Calculated minimum direct gap and electron affinity for films that contain sulfur

For 13 films that contain sulfur, the minimum direct gap and electron affinity were calculated with HSE06@PBE using GPAW 26.7.0. The values are given below. Prior to these calculations, the geometries were relaxed using another method, PBEsol.

<table>
<tr><th>crystal</th><th>crystal structure</th><th>film</th><th>minimum direct gap (eV)</th><th>electron affinity (eV)</th></tr>
<tr><td>LiGaS2(100)</td><td>Pna2_1</td><td>9.8 Å</td><td>3.6</td><td>3.2</td></tr>
<tr><td>Zn3HgS4(11-20)</td><td>P3m1</td><td>3.9 Å</td><td>3.6</td><td>3.3</td></tr>
<tr><td>Na3PS4(001)</td><td>I-43m</td><td>17.3 Å</td><td>3.5</td><td>3.0</td></tr>
<tr><td>CdZnS2(11-20)</td><td>–</td><td>8 Å, S at the surface</td><td>3.2</td><td>3.7</td></tr>
<tr><td>ZrSO(001)</td><td>P2_13</td><td>11.4 Å</td><td>3.2</td><td>2.2</td></tr>
<tr><td>Zn4TeSe2S(11-20)</td><td>P3m1</td><td>6.0 Å</td><td>3.1</td><td>3.2</td></tr>
<tr><td>Ga2S3(010)</td><td>Cc</td><td>9.6 Å</td><td>3.0</td><td>3.9</td></tr>
<tr><td>Cd3TeSeS(010)</td><td>Cm</td><td>4.3 Å</td><td>2.8</td><td>3.4</td></tr>
<tr><td>BaZrS3(100)</td><td>Pnma</td><td>7.1 Å</td><td>2.8</td><td>3.9</td></tr>
<tr><td>ZnCdHgS3(11-20)</td><td>P3m1</td><td>8.0 Å</td><td>2.4</td><td>4.2</td></tr>
<tr><td>SnSO(001)</td><td>P2_13</td><td>8.6 Å</td><td>1.6</td><td>5.1</td></tr>
<tr><td>GaInTeS(100)</td><td>Pmn2_1</td><td>8.2 Å</td><td>1.2</td><td>4.8</td></tr>
<tr><td>Pt3SeS2(101)</td><td>–</td><td>9 Å, Se at the surface</td><td>1.0</td><td>4.8</td></tr>
</table>

Where a crystal has a larger electron affinity than another, its minimum direct gap is in most cases smaller. A counterexample is given by Zn3HgS4(11-20) and ZrSO(001). Although Zn3HgS4(11-20) has the larger electron affinity (3.3 eV against 2.2 eV), a larger minimum direct gap is obtained for it (3.6 eV against 3.2 eV).